Calculations with HSE06 in the unnamed code provide the distance to the site's neighbours, change in volume per atom and density of states near the Fermi level of the 8 bismuth-doped crystals compiled below.

\begin{tabular}{lrrrrr}
\hline
crystal & crystal structure & defect & mean distance to neighbours (Å) & change in volume (\%) & DOS within 0.4 eV of the Fermi level (states/eV per atom) \\
\hline
WSi2 & I4/mmm & Bi-doped, cell of 48 atoms & 2.733 & 2.041 & 0.09 \\
Pt & fcc & Bi-doped, cell of 27 atoms & 2.815 & 1.985 & 1.09 \\
TaSi4C5 & P3m1 & Bi-doped, cell of 40 atoms & 2.399 & 1.613 & 0.12 \\
AlNi & CsCl type & Bi-doped, cell of 32 atoms & 2.744 & 5.705 & 0.26 \\
Au5Sn & R32 & Bi-doped, cell of 24 atoms & 3.028 & 1.261 & 0.24 \\
Ni3Si & Cu3Au type & Bi-doped, cell of 32 atoms & 2.584 & 3.666 & 0.31 \\
In & I4/mmm & Bi-doped, cell of 32 atoms & 3.399 & 0.713 & 0.37 \\
W & bcc & Bi-doped, cell of 32 atoms & 2.832 & 1.098 & 0.34 \\
\hline
\end{tabular}

Bi-doped AlNi has the largest change in volume per atom in the table (5.705 %), and Bi-doped In the smallest change in volume per atom (0.713 %). In most cases, the change in volume per atom is smaller where the distance to the site's neighbours is larger.

Bi-doped AlNi and Bi-doped TaSi4C5 run counter to this trend. The distance to the site's neighbours is 2.744 Å for Bi-doped AlNi and 2.399 Å for Bi-doped TaSi4C5, whereas the change in volume per atom is 5.705 % and 1.613 %, so that the change in volume per atom of Bi-doped AlNi is larger despite its larger distance to the site's neighbours. With almost equal distance to the site's neighbours, 2.733 Å for Bi-doped WSi2 and 2.744 Å for Bi-doped AlNi, the two crystals still differ markedly in change in volume per atom, at 2.041 % and 5.705 %.